# Minimum direct gaps of crystals of two elements

Using revPBE in PySCF, we calculated the minimum direct gaps of 15 crystals of two elements, and the results are listed below. The geometries come from an earlier relaxation with PBEsol. The mean atomic mass is not a calculated result. It follows directly from the formula.

```
crystal,minimum direct gap (eV),mean atomic mass (u)
SiO2 (P3_121),6.730,20
K2S3 (Cmc2_1),1.393,35
Ge3N4 (P6_3/m),2.078,39
Si5Ge3 (Pmm2),0.591,45
SnO2 (P3_221),2.013,50
SiGe (wurtzite),0.511,50
Sn3N4 (P6_3/m),0.342,59
SrS (rock salt),3.328,60
HfO2 (P4_2/nmc),4.991,70
AgCl (zinc blende),1.301,72
ZnSe (zinc blende),1.432,72
CsCl (CsCl type),5.479,84
BaS (rock salt),2.432,85
OsSi (P2_13),0.604,109
PbTe (rock salt),0.732,167
```

There is no obvious link between minimum direct gap and mean atomic mass among these crystals. On average, the minimum direct gap is 4.578 eV for the 3 crystals that contain oxygen, and 1.685 eV for the others.